### Properties of films with (11-20) faces: density of states near the Fermi level and work function

For 11 films with (11-20) faces, the density of states near the Fermi level and work function were calculated with LDA, using CP2K, and are collected in the table. All structures had previously been relaxed using r2SCAN.

```
crystal             crystal structure   film  DOS within 0.2 eV of the Fermi level (states/eV per atom)  work function (eV)
ZrTiC2(11-20)                    R-3m  9.5 Å                                                      0.326               3.687
Si4C(11-20)                       R3m  7.0 Å                                                      0.168               4.977
ScCu2IN2(11-20)                 P-6m2  9.7 Å                                                      0.613               4.758
InNi3Bi(11-20)                  P-6m2  6.4 Å                                                      0.890               4.646
ScInCu(11-20)                P6_3/mmc  9.0 Å                                                      0.902               4.505
TiCrC2(11-20)                    R-3m  8.8 Å                                                      0.476               4.510
ZrTiN2(11-20)                   P-6m2  9.1 Å                                                      0.492               3.736
Ca2N(11-20)                      R-3m  5.3 Å                                                      0.636               2.358
Si3Ge3Sn2C2(11-20)                R3m  5.6 Å                                                      0.372               4.821
ScGa3C3(11-20)                  P-6m2  3.4 Å                                                      0.474               4.009
NiCuSb2(11-20)                  P-3m1  6.1 Å                                                      0.553               4.874
```

ScInCu(11-20) shows the highest density of states near the Fermi level of the table and Si4C(11-20) the lowest. No consistent tendency links the work function to the density of states near the Fermi level among the listed crystals. Among the listed crystals, 5 contain carbon. Their mean density of states near the Fermi level is 0.363 states/eV per atom, compared with 0.681 states/eV per atom for the rest.